Minimum optical phonon frequency and mean nearest-neighbour distance, calculated for crystals of two elements

Below are 10 crystals of two elements with their minimum optical phonon frequency and mean nearest-neighbour distance. All values were calculated with PBE+D3 using CP2K 2026.2.

```
crystal            min. optical phonon at Γ (cm⁻¹)  mean nearest-neighbour distance (Å)
Sn6C5 (C2/m)                                 67.13                                2.383
BaSi2 (CdI2 type)                           137.32                                2.716
Ag2S (Pn-3m)                                 32.44                                2.339
SiO2 (R32)                                   87.95                                1.621
SnO (P4/nmm)                                106.57                                2.270
Li3Sb (Fm-3m)                               186.87                                2.786
LiBr (wurtzite)                              42.67                                2.504
Sb2Te3 (R-3m)                                50.78                                3.075
Si3C5 (P-43m)                               386.50                                1.740
BaAl4 (I4/mmm)                               75.58                                2.855
```

The mean nearest-neighbour distance of Sb2Te3 is the largest in the table, at 3.075 Å, and that of SiO2 the smallest, at 1.621 Å. The data show no evident relation between the mean nearest-neighbour distance and the minimum optical phonon frequency.